The following table contains calculated values: the distance to the site's neighbours and substitution energy of 13 zirconium-doped crystals that contain carbon, obtained with PBEsol in VASP.

```
crystal,crystal structure,defect,mean distance to neighbours (Å),substitution energy (eV)
Ti5Si3C,P6_3/mcm,"Zr-doped, cell of 36 atoms",2.6602,0.7
TaC,NiAs type,"Zr-doped, cell of 36 atoms",2.3235,-0.1
HfTaC2,R-3m,"Zr-doped, cell of 28 atoms",2.3035,-0.4
HfNbCN,R3m,"Zr-doped, cell of 28 atoms",2.2642,-1.0
TiTa3C4,P4/mmm,"Zr-doped, cell of 32 atoms",2.2627,0.3
HfTi2CN2,P3m1,"Zr-doped, cell of 24 atoms",2.2500,0.3
TiTaC2,R-3m,"Zr-doped, cell of 28 atoms",2.2466,0.3
HfTi3CN,Amm2,"Zr-doped, cell of 24 atoms",2.2455,0.2
HfTiC,Cmmm,"Zr-doped, cell of 24 atoms",2.2452,0.4
TaNbCN,Amm2,"Zr-doped, cell of 24 atoms",2.2418,-1.3
VC,rock salt,"Zr-doped, cell of 32 atoms",2.1671,0.5
NbSiC2,P3m1,"Zr-doped, cell of 36 atoms",2.1635,-0.4
Hf2Si3C5,P3m1,"Zr-doped, cell of 40 atoms",2.1127,0.3
```

The distance to the site's neighbours does not follow the substitution energy in any evident way here.

All defects considered are neutral. Their energies are given for atoms exchanged with the pure elements.